## Calculated basal-plane product of resistivity and mean free path, elastic constant C13, c-axis Drude plasma energy and elastic constant C33 for crystals of space group P4/mmm that contain palladium

Below are the basal-plane product of resistivity and mean free path, elastic constant C13, c-axis Drude plasma energy and elastic constant C33 of 7 crystals of space group P4/mmm that contain palladium. All values were calculated with PBE using VASP.

```
crystal  basal-plane product of resistivity and mean free path (×10⁻¹⁶ Ω m²)  C13 (GPa)  c-axis Drude plasma energy (eV)  C33 (GPa)
PdIr                                                                    5.07      200.0                            7.263     338.34
FePd                                                                    7.60      127.8                            6.292     252.46
PdPt                                                                    4.16      182.8                            7.080     258.52
ZnPd                                                                   15.34      125.9                            8.695     160.93
Fe2PdPt                                                                 7.23      137.3                            5.578     275.31
AuPd                                                                    8.70      143.1                            5.876     184.27
MnPd                                                                   14.15      124.5                            7.050     163.71
```

Crystals with a larger basal-plane product of resistivity and mean free path mostly have a lower elastic constant C13. One exception is PdIr: its basal-plane product of resistivity and mean free path is larger than that of PdPt (5.07 ×10⁻¹⁶ Ω m² against 4.16 ×10⁻¹⁶ Ω m²), yet its elastic constant C13 is higher (200.0 GPa against 182.8 GPa).